The table lists maximum atomic spin moment and gap between filled and empty levels for 6 point defects in crystals that contain lithium. All values were calculated with RPBE in GPAW 26.7.0. A separate PBEsol relaxation preceded these calculations.

| crystal | crystal structure | defect | max. spin moment of an atom (μB) | gap between filled and empty levels (eV) |
|---|---|---|---|---|
| LiCoO2 | R-3m | Ge-doped, cell of 28 atoms | 0.155 | 0.0 |
| Li2NbBiO6 | R3 | Bi vacancy, cell of 39 atoms | 0.498 | 0.0 |
| Li3BN2 | I4_1/amd | C-doped, cell of 24 atoms | 0.186 | 0.1 |
| LiCl | R-3m | Cu interstitial, +1% biaxial strain in the (111) plane, cell of 33 atoms | 0.175 | 0.4 |
| Li3TaO4 | Pmn2_1 | Ta interstitial, cell of 33 atoms | 0.370 | 0.4 |
| Li2H2SeO5 | P2_1 | 5% N | 0.293 | 1.1 |

Of all entries, the Bi vacancy in Li2NbBiO6 has the largest maximum atomic spin moment (0.498 μB) and Ge-doped LiCoO2 the smallest (0.155 μB). The maximum atomic spin moment and the gap between filled and empty levels appear unrelated here.